The table lists the ionisation energy and band gap of 7 films with (111) faces, calculated with PBE in GPAW 26.7.0.

| crystal | crystal structure | film | ionisation energy (eV) | band gap (eV) |
|---|---|---|---|---|
| Ge(111) | diamond | 6.6 Å, H-capped | 4.7 | 0.6 |
| Si3Br(111) | – | 10 Å, H-capped, Br at the surface | 5.4 | 0.9 |
| Si(111) | diamond | 9.5 Å, H-capped | 4.8 | 1.1 |
| Si3H(111) | – | 10 Å, H-capped, H at the surface | 4.8 | 1.1 |
| K2PdCl6(111) | Fm-3m | 5.7 Å | 6.9 | 1.5 |
| CdF2(111) | fluorite | 6.3 Å | 8.3 | 3.2 |
| BaCl2(111) | fluorite | 8.5 Å | 7.1 | 5.3 |

- Crystals with a higher ionisation energy generally have a larger band gap as well.
- Si3Br(111) has a higher ionisation energy than Si(111) (5.4 eV against 4.8 eV), yet its band gap is smaller, at 0.9 eV against 1.1 eV.
- The 3 crystals that contain silicon have a mean band gap of 1.0 eV. For the others, the mean is 2.6 eV.
- The band gap ranges from 0.6 eV for Ge(111) to 5.3 eV for BaCl2(111).